Minimum direct gap, volume per atom and formation energy of crystals of three elements

With PBEsol in Quantum ESPRESSO, the minimum direct gap, volume per atom and formation energy were calculated for 6 crystals of three elements. The table collects the results. Mean atomic masses are derived from the formulas and do not come from the calculations.

| crystal | structure | minimum direct gap (eV) | mean atomic mass (u) | volume per atom (Å³) | formation energy (eV/atom) |
|---|---|---|---|---|---|
| Cd2TeSe | Pmc2_1 | 0.456 | 107.8 | 31.21 | -0.4489 |
| Pb2SeS | C2/m | 0.191 | 131.4 | 26.96 | -0.5476 |
| KBeSb | P6_3mc | 0.572 | 56.6 | 29.75 | -0.1197 |
| SrHCl | P6_3/mmc | 3.426 | 41.4 | 19.10 | -1.5798 |
| Y2Se2S | P-6m2 | 1.575 | 73.6 | 28.92 | -1.7031 |
| Hf3GeO8 | Pmm2 | 2.072 | 61.3 | 10.80 | -3.0395 |

Across the table, a larger volume per atom is mostly found in crystals whose formation energy is higher. Against this tendency, Pb2SeS has a higher formation energy than Y2Se2S (-0.5476 eV/atom against -1.7031 eV/atom) but a smaller volume per atom (26.96 Å³ against 28.92 Å³).

Averaged over the 3 crystals that contain selenium, the volume per atom is 29.03 Å³, against 19.88 Å³ for the rest. At the top end of the volume per atom range stands Cd2TeSe with 31.21 Å³. The bottom end is Hf3GeO8 with 10.80 Å³.